Calculated ionisation energy, electron affinity, minimum direct gap and surface energy of films that contain beryllium

Collected here are the ionisation energy, electron affinity, minimum direct gap and surface energy of 20 films that contain beryllium. None of the values is taken from experiment, since each was obtained in a PBEsol calculation with Quantum ESPRESSO.

\begin{tabular}{lrrrrrr}
\hline
crystal & crystal structure & film & ionisation energy (eV) & electron affinity (eV) & minimum direct gap (eV) & surface energy (J/m²) \\
\hline
BeO(10-10) & wurtzite & 11.7 Å & 7.1 & 1.4 & 5.82 & 1.5 \\
LiBeBO3(010) & P-1 & 4.0 Å & 5.9 & 1.6 & 4.48 & 1.3 \\
ZnBe3O4(110) & Amm2 & 3.9 Å & 6.6 & 3.1 & 3.49 & 1.3 \\
ZnBeO2(110) & I-42d & 6.0 Å & 6.3 & 3.6 & 3.00 & 1.2 \\
ZnBeGeSnP4(100) & I-4 & 13.5 Å & 5.0 & 4.9 & 0.23 & 1.1 \\
BeSiP2(11-20) & R3m & 7.2 Å & 5.5 & 5.1 & 0.86 & 1.1 \\
NaBeAs(11-20) & P6\_3/mmc & 7.6 Å & 4.6 & 3.1 & 1.59 & 0.9 \\
BeGeAs2(11-20) & R3m & 7.6 Å & 5.0 & 4.8 & 0.65 & 0.8 \\
BeSe(110) & zinc blende & 5.4 Å & 6.1 & 4.4 & 2.16 & 0.7 \\
Mg2Be4P3N(010) & Cm & 3.5 Å & 5.4 & 3.0 & 2.44 & 0.6 \\
MgBeO2(11-20) & P3m1 & 13.5 Å & 5.2 & 1.7 & 3.56 & 0.6 \\
BeTe(110) & zinc blende & 11.9 Å & 5.2 & 3.7 & 2.06 & 0.5 \\
Be4CdSe5(100) & I-4m2 & 7.4 Å & 5.2 & 3.6 & 1.86 & 0.5 \\
Zn2BeS3(11-20) & P3m1 & 7.3 Å & 6.2 & 3.2 & 3.00 & 0.5 \\
Zn3BeSeS3(11-20) & R3m & 5.6 Å & 6.0 & 3.9 & 2.34 & 0.5 \\
ZnBeTeS(010) & Cm & 5.8 Å & 5.7 & 4.2 & 1.73 & 0.4 \\
BeCdSeS(11-20) & R3m & 7.7 Å & 6.1 & 3.8 & 2.25 & 0.4 \\
Be2Cd3TeS4(100) & I-4m2 & 7.7 Å & 4.4 & 3.8 & 0.65 & 0.3 \\
ZnBeHgTe3(010) & Cm & 4.3 Å & 5.3 & 3.5 & 1.86 & 0.2 \\
Be3HgSe2S2(11-20) & R3m & 9.1 Å & 5.3 & 3.9 & 1.46 & 0.2 \\
\hline
\end{tabular}

A general tendency emerges from the data, in that a smaller minimum direct gap is usually found in crystals with a larger electron affinity. An exception to the trend appears when Zn3BeSeS3(11-20) is compared with NaBeAs(11-20). The electron affinity of Zn3BeSeS3(11-20), 3.9 eV, is larger than that of NaBeAs(11-20), 3.1 eV, and still its minimum direct gap is larger, 2.34 eV against 1.59 eV. At the upper end of the electron affinity values stands BeSiP2(11-20) with 5.1 eV, and at the lower end stands BeO(10-10) with 1.4 eV. Splitting the table into the 5 crystals that contain oxygen and the rest, we obtain mean electron affinity values of 2.3 eV and 3.9 eV, respectively.